Results for crystals that contain tantalum: mean nearest-neighbour distance and formation energy

Scope: 15 crystals that contain tantalum. Quantities: mean nearest-neighbour distance and formation energy. Method: PBEsol, run in VASP.

| crystal | structure | mean nearest-neighbour distance (Å) | formation energy (eV/atom) |
|---|---|---|---|
| LaScTa2O8 | P2 | 1.98 | -3.261 |
| HfTiTa2O8 | I4/mmm | 2.13 | -2.909 |
| Li2TaNbO6 | I4mm | 1.94 | -2.654 |
| TaInO2 | R-3m | 2.32 | -1.705 |
| TiTaWN3 | P-62m | 2.05 | -1.210 |
| Ta4CN | P312 | 2.15 | -0.870 |
| ZrTa2C3 | Cmcm | 2.22 | -0.766 |
| Ta5CrC6 | C2/m | 2.18 | -0.507 |
| Ta5Pt3Si8 | Pm | 2.47 | -0.459 |
| Ta2Mo2Si5Ge3 | Amm2 | 2.65 | -0.404 |
| TaPtSi | half-Heusler | 2.58 | -0.339 |
| TaVRe | Imma | 2.66 | -0.267 |
| TaNbW2Te8 | Pm | 2.75 | -0.263 |
| TaNb7C8 | Fmm2 | 2.25 | -0.218 |
| Ta3Nb2Si2C3 | Imm2 | 2.27 | -0.161 |

The formation energy and the mean nearest-neighbour distance tend to rise together. Where the formation energy is higher, the mean nearest-neighbour distance is mostly larger. Compare Ta5CrC6 and TaInO2. The formation energy is -0.507 eV/atom for Ta5CrC6 and -1.705 eV/atom for TaInO2, and the mean nearest-neighbour distance is 2.18 Å for Ta5CrC6 and 2.32 Å for TaInO2. The crystal with the higher formation energy thus has the smaller mean nearest-neighbour distance, against the tendency. The comparison of TaNb7C8 with Ta2Mo2Si5Ge3 gives another exception. The values of formation energy are -0.218 eV/atom for TaNb7C8 and -0.404 eV/atom for Ta2Mo2Si5Ge3, and those of mean nearest-neighbour distance are 2.25 Å and 2.65 Å. The formation energy of TaNb7C8 is thus higher, while its mean nearest-neighbour distance is smaller. TaNbW2Te8 has the largest mean nearest-neighbour distance in the table, 2.75 Å, and Li2TaNbO6 the smallest, 1.94 Å.